### Crystals that contain tantalum: bulk modulus and Young's modulus

Here we collect 7 crystals that contain tantalum and list their bulk modulus and Young's modulus. All values were calculated with PBEsol, using VASP.

```
crystal   structure  bulk modulus (GPa)  Young's modulus (GPa)
TaNiGe       P6_3mc                 188                  239.6
Ta2Ni        I4/mcm                 234                  234.2
TiTaW2        F-43m                 236                  218.9
TaAlFe2     Heusler                 240                  369.8
ZrTa2C3        Immm                 308                  528.2
TaMoC2        P-6m2                 340                  481.7
TaMo2CN2       P3m1                 367                  543.2
```

- You will see that bulk modulus and Young's modulus tend to rise together: where the bulk modulus is higher, the Young's modulus is mostly higher as well.
- TiTaW2 and TaNiGe run against this: TiTaW2 has the higher bulk modulus (236 GPa against 188 GPa), yet its Young's modulus is lower (218.9 GPa against 239.6 GPa).
- Take TiTaW2 and TaAlFe2. Their bulk moduli are close, 236 GPa and 240 GPa, while their Young's moduli are clearly apart, 218.9 GPa and 369.8 GPa.